All 7 point defects in crystals that contain nitrogen in the table were calculated in VASP 6.6.1 with PBE, and the defect formation energy, maximum gap near the Fermi level and maximum shift of a host atom given are the resulting values.

```
crystal   crystal structure                                             defect  defect formation energy (eV)  max. gap near the Fermi level (eV)  max. shift of a host atom (Å)
LiH2N                   I-4        Li vacancy (14-fold site), cell of 31 atoms                         3.249                               2.864                            0.5
Si3N4                  P31c                   N interstitial, cell of 29 atoms                         6.988                               2.566                            0.4
ScAlInN3               P3m1                Al-on-In antisite, cell of 24 atoms                        -2.527                               1.574                            0.4
Sc6InN7                Immm  In-on-Sc antisite (site 3 of 3), cell of 28 atoms                         4.600                               0.653                            0.1
InAlN2                 P3m1  Al-on-In antisite (site 2 of 4), cell of 48 atoms                        -3.434                               0.524                            0.3
AlIn2N3              Cmc2_1                   H interstitial, cell of 25 atoms                         1.402                               0.512                            0.2
GaIn5N6                P3m1          N vacancy (site 2 of 6), cell of 35 atoms                         1.308                               0.274                            0.1
```

The maximum shift of a host atom and the maximum gap near the Fermi level go roughly together in this table, in that a larger maximum shift of a host atom usually comes with a larger maximum gap near the Fermi level. Comparing the H interstitial in AlIn2N3 and the In-on-Sc antisite in Sc6InN7 shows an exception. The maximum shift of a host atom is larger for the H interstitial in AlIn2N3 (0.2 Å) than for the In-on-Sc antisite in Sc6InN7 (0.1 Å). The maximum gap near the Fermi level, however, is smaller for the H interstitial in AlIn2N3 (0.512 eV) than for the In-on-Sc antisite in Sc6InN7 (0.653 eV). For the defect energies, the defects are neutral and the pure elements serve as the source and sink of atoms.